For 18 crystals that contain cobalt, the volume per atom and formation energy have been calculated with PET-OMat-S, using UPET 0.3.1. The results are collected in the table below. Unlike the other columns, the mean atomic mass was not calculated but derived from the formula.

| crystal | structure | volume per atom (Å³) | mean atomic mass (u) | formation energy (eV/atom) |
|---|---|---|---|---|
| Co2PdRu | P4/mmm | 13.14 | 81 | 0.2425 |
| KCo2Hg9 | P6/mmm | 25.05 | 164 | 0.1356 |
| Fe2CoAu | Pmmm | 13.25 | 92 | 0.0786 |
| Co3NiAu2Sn2 | Fmmm | 14.71 | 108 | 0.0588 |
| MnFe2Co3 | P4/mmm | 10.97 | 57 | 0.0390 |
| NbCo2Mo | Cmmm | 13.53 | 77 | 0.0043 |
| Fe2Co3 | I4/mmm | 11.37 | 58 | -0.0342 |
| TiCo4Mo | F-43m | 12.06 | 63 | -0.1159 |
| AlCo2Cu | P4/mmm | 11.44 | 52 | -0.1180 |
| CoNi2Pd3Si3 | I-4m2 | 14.54 | 64 | -0.1408 |
| Ta4Co4NiRu | P4/mmm | 14.02 | 112 | -0.1540 |
| AlFeCo3Pd3 | P-4m2 | 13.07 | 72 | -0.1545 |
| AlInCo6N2 | P4/mmm | 10.87 | 52 | -0.1816 |
| ScInCo6N2 | P4/mmm | 11.36 | 54 | -0.1923 |
| Al2CoCu | Pmc2_1 | 12.72 | 44 | -0.3153 |
| TiTaCoRu | P4mm | 14.65 | 97 | -0.4003 |
| Al2Co4Si3Ge | Cm | 12.75 | 45 | -0.4633 |
| LaCoSi2 | Cmcm | 17.99 | 64 | -0.7321 |

The table shows a tendency for mean atomic mass and volume per atom to increase together, though not without exceptions. MnFe2Co3 and Al2CoCu form an exception: the higher mean atomic mass belongs to MnFe2Co3 (57 u, compared with 44 u), whereas its volume per atom (10.97 Å³) is smaller than that of Al2CoCu (12.72 Å³).